Mean nearest-neighbour distance and formation energy for a set of crystals of space group R-3

The table below lists the mean nearest-neighbour distance and formation energy of 7 crystals of space group R-3, all calculated with PET-MAD-S 1.6+D3(BJ) in UPET.

| crystal | mean nearest-neighbour distance (Å) | formation energy (eV/atom) |
|---|---|---|
| MgSbSe3 | 2.547 | -0.60 |
| InGeTe3 | 2.628 | -0.28 |
| SbI3 | 3.002 | -0.65 |
| LiAsF6 | 1.774 | -2.62 |
| BiI3 | 3.079 | -0.80 |
| LiAsCl6 | 2.309 | -0.97 |
| LiAsH6 | 1.649 | 0.31 |

In terms of mean nearest-neighbour distance, the table spans from LiAsH6, at 1.649 Å, up to BiI3, at 3.079 Å. For these crystals, the formation energy and the mean nearest-neighbour distance appear to vary independently of one another.